## Density of states near the Fermi level and lattice parameter a across crystals of space group P-3m1

For 6 crystals of space group P-3m1, the table gives the density of states near the Fermi level and lattice parameter a as rev-vdW-DF2 calculations in CP2K yield them.

```
crystal     DOS within 0.2 eV of the Fermi level (states/eV per atom)  a (Å)
Ti2PtSe2S4                                                        0.2   3.50
In3Pd2                                                            0.3   4.60
Ga2Ge2Te5                                                         0.4   4.17
ZrNb2N3                                                           0.5   3.17
Nb2SnS6                                                           0.5   3.49
Ta3C2                                                             0.6   3.12
```

Ti2PtSe2S4 has the lowest density of states near the Fermi level of the set and Ta3C2 the highest, with 0.2 states/eV per atom and 0.6 states/eV per atom. On the whole, the density of states near the Fermi level falls as the lattice parameter a rises: where the lattice parameter a is larger, the density of states near the Fermi level is mostly lower. One exception involves In3Pd2 and Ti2PtSe2S4. Although In3Pd2 has the larger lattice parameter a, with 4.60 Å against 3.50 Å, its density of states near the Fermi level of 0.3 states/eV per atom is higher than that of Ti2PtSe2S4, 0.2 states/eV per atom. With almost equal lattice parameter a (3.50 Å for Ti2PtSe2S4, 3.49 Å for Nb2SnS6), the two crystals still reach quite different values of density of states near the Fermi level, 0.2 states/eV per atom and 0.5 states/eV per atom.